This table lists ionisation energy and band gap for 6 films that contain lithium. All values were calculated with MS2 in GPAW. Before these calculations, all structures had been relaxed with r2SCAN.

```
crystal          crystal structure    film  ionisation energy (eV)  band gap (eV)
LiGaSe2(110)                 I-42d  10.4 Å                    6.24           2.83
LiCl(110)                rock salt   5.4 Å                    6.58           5.12
Ba2Li2CS(11-20)              P-6m2   8.3 Å                    2.29           0.28
Li2Se(110)            antifluorite  17.0 Å                    5.40           3.57
Li2O(111)             antifluorite  13.2 Å                    4.00           3.16
Li4PH(001)                  I4_1/a   9.0 Å                    3.46           1.77
```

The band gap ranges from 0.28 eV for Ba2Li2CS(11-20) to 5.12 eV for LiCl(110). Where the band gap is larger, the ionisation energy is usually higher too. Li2Se(110) and LiGaSe2(110) run against this tendency. The band gap of Li2Se(110) is larger, at 3.57 eV against 2.83 eV. Yet its ionisation energy is lower, at 5.40 eV against 6.24 eV.